Table: minimum direct gap and mean nearest-neighbour distance, crystals of three elements

Calculated minimum direct gap and mean nearest-neighbour distance for 9 crystals of three elements (optB88-vdW, Quantum ESPRESSO).

| crystal | structure | minimum direct gap (eV) | mean nearest-neighbour distance (Å) |
|---|---|---|---|
| RbClO3 | R3m | 4.9 | 1.8282 |
| RbBrO3 | R3m | 3.5 | 1.9765 |
| RbIO3 | R3m | 2.5 | 2.0969 |
| LiYTe2 | R3m | 2.0 | 2.8483 |
| Al3As2P | I-4m2 | 1.9 | 2.4364 |
| NbGaCl6 | R-3 | 1.3 | 2.4525 |
| AlIn2P3 | I-4m2 | 1.0 | 2.4836 |
| NbGaBr6 | R-3 | 0.8 | 2.6099 |
| ScGaSb2 | P3m1 | 0.5 | 2.7355 |

The largest minimum direct gap in the table is that of RbClO3 (4.9 eV), the smallest that of ScGaSb2 (0.5 eV). In crystals whose mean nearest-neighbour distance is larger, the minimum direct gap is mostly smaller. The trend fails for LiYTe2 and AlIn2P3. Although the mean nearest-neighbour distance of LiYTe2 is larger (2.8483 Å, against 2.4836 Å), its minimum direct gap is larger, at 2.0 eV against 1.0 eV.